### The band gap, electron affinity and effective electron mass of sheets that contain selenium, calculated

The table gives band gap, electron affinity and effective electron mass for 9 sheets that contain selenium, calculated with LDA in SIESTA. Geometries come from an earlier relaxation with r2SCAN+D3(BJ).

| crystal | form | band gap (eV) | electron affinity (eV) | electron mass (mₑ) |
|---|---|---|---|---|
| GaInSe2 | 2 layers | 0.98 | 4.867 | 0.14 |
| In2SeS | 2 layers | 1.11 | 4.811 | 0.17 |
| Sb4Se3S3 | 2 layers | 0.90 | 4.628 | 0.23 |
| In2Se3 | single layer | 1.21 | 4.448 | 0.19 |
| In2TeSe | single layer | 1.37 | 4.428 | 0.16 |
| InSe | 4 layers | 1.27 | 4.338 | 0.29 |
| AgBiP2Se6 | 2 layers | 1.38 | 4.328 | 0.19 |
| WMoSe2S2 | single layer | 1.54 | 4.262 | 0.43 |
| W2Se3S | single layer | 1.66 | 3.970 | 0.36 |

The smallest effective electron mass is that of GaInSe2, 0.14 mₑ. The largest is that of WMoSe2S2, 0.43 mₑ. As a rule, though with exceptions, a crystal with a larger electron affinity here has a smaller effective electron mass.

Not every pair follows the tendency. Sb4Se3S3 has a larger electron affinity than In2TeSe (4.628 eV and 4.428 eV), but its effective electron mass is larger (0.23 mₑ and 0.16 mₑ). Taking the 5 crystals that contain indium, the effective electron mass averages 0.19 mₑ, against 0.30 mₑ for the remainder.